Below are 7 crystals with the rock-salt structure with their band gap, static permittivity, lattice parameter a and refractive index. All values are calculated: AM05, run in VASP 6.6.1.

```
crystal	band gap (eV)	static relative permittivity	a (Å)	long-wavelength refractive index
KCl	5.2	5.8	6.3518	1.5
NaBr	4.1	7.1	5.9995	1.7
NaI	3.6	8.3	6.4895	1.8
CaS	2.2	12.0	5.6589	2.3
AlN	4.6	18.0	4.0423	2.3
BaSe	2.0	14.3	6.5846	2.3
MgS	2.8	14.8	5.1858	2.3
```

KCl has the largest band gap in the table, 5.2 eV. BaSe has the smallest, 2.0 eV. A larger band gap tends to go with a lower refractive index, though not in every case. Compare AlN and NaI. The band gap of AlN is larger (4.6 eV against 3.6 eV), but its refractive index, 2.3, is higher than that of NaI, 1.8.

AM05 tends to give band gaps below the measured values.